Calculated mean nearest-neighbour distance and band gap of films that contain antimony

The table lists the mean nearest-neighbour distance and band gap of 15 films that contain antimony, which we calculate with PBE in VASP 6.6.1.

| crystal | crystal structure | film | mean nearest-neighbour distance (Å) | band gap (eV) |
|---|---|---|---|---|
| InSb2(10-11) | – | 11 Å, In at the surface | 2.863 | 0.000 |
| TiGaSb(100) | Fdd2 | 6.7 Å | 2.702 | 0.000 |
| Ba4BiSb(100) | I4mm | 5.3 Å | 3.500 | 0.000 |
| Ba3Cd2Sb4(010) | C2/m | 9.9 Å | 3.033 | 0.000 |
| Hf3Sb(0001) | P6_3/mmc | 7.7 Å | 3.054 | 0.000 |
| La2Sb(100) | I4/mmm | 4.7 Å | 3.225 | 0.000 |
| SrTiNi2Sb2(11-20) | R3m | 8.6 Å | 2.513 | 0.168 |
| AlGaSbP(11-20) | R3m | 6.2 Å | 2.449 | 0.192 |
| Na2MgZnSb2(100) | – | 9 Å, Mg at the surface | 2.881 | 0.319 |
| In2SbP(110) | – | 9 Å, P at the surface | 2.674 | 0.452 |
| Al3Ga2InSb6(10-10) | P31m | 6.7 Å | 2.688 | 0.542 |
| Ga5Sb4As(100) | Imm2 | 8.7 Å | 2.600 | 0.618 |
| GaIn2Sb2As(100) | Imm2 | 8.9 Å | 2.625 | 0.738 |
| Al4SbAs3(11-20) | R3m | 4.1 Å | 2.449 | 1.792 |
| PbSb2O6(11-20) | P-31m | 5.4 Å | 1.990 | 2.495 |

Averaging over the 3 crystals that contain arsenic, we obtain a band gap of 1.049 eV. The remaining crystals average 0.347 eV. Sorting by mean nearest-neighbour distance, we find that the band gap mostly falls as the mean nearest-neighbour distance rises. A comparison of Al3Ga2InSb6(10-10) and SrTiNi2Sb2(11-20) runs against this tendency. Al3Ga2InSb6(10-10) has the larger mean nearest-neighbour distance of the two (2.688 Å against 2.513 Å), while its band gap (0.542 eV) is larger than that of SrTiNi2Sb2(11-20) (0.168 eV).